MACE calculations with MACE-MPA-0 gave the formation energy, density and mean nearest-neighbour distance of the 8 crystals that contain hafnium set out in the table. The mean atomic mass given in the table is simply taken from the formula of each crystal.

| crystal | structure | formation energy (eV/atom) | mean atomic mass (u) | density (g/cm³) | mean nearest-neighbour distance (Å) |
|---|---|---|---|---|---|
| HfSi2O6 | C222 | -3.13 | 36.74 | 3.57 | 1.6608 |
| HfSi5Ge3C3 | P3m1 | 0.07 | 47.74 | 5.28 | 2.1840 |
| Hf3TiC2N2 | P4mm | -1.42 | 79.42 | 11.34 | 2.1916 |
| ZrHf2O6 | P-3m1 | -3.59 | 60.47 | 9.07 | 2.1934 |
| ZrHf3O8 | Pm-3m | -3.61 | 62.89 | 9.48 | 2.2027 |
| BaSrHf2O6 | P4/mmm | -3.52 | 67.79 | 7.75 | 2.2573 |
| HfTiWC | R3m | -0.28 | 105.55 | 11.59 | 2.3439 |
| HfV2Si | Heusler | -0.17 | 77.11 | 8.59 | 2.6850 |

On the whole, crystals with a larger mean nearest-neighbour distance also have a higher mean atomic mass. The tendency is not without exceptions. It does not hold for ZrHf3O8 against Hf3TiC2N2: mean nearest-neighbour distance 2.2027 Å against 2.1916 Å, but mean atomic mass 62.89 u against 79.42 u, so the mean atomic mass of ZrHf3O8 is lower.

Of the crystals listed, HfV2Si has the largest mean nearest-neighbour distance, at 2.6850 Å, whilst HfSi2O6 has the smallest, at 1.6608 Å. Nearly matching mean nearest-neighbour distance values, 2.1840 Å for HfSi5Ge3C3 and 2.1916 Å for Hf3TiC2N2, sit alongside a clear difference in mean atomic mass, 47.74 u against 79.42 u.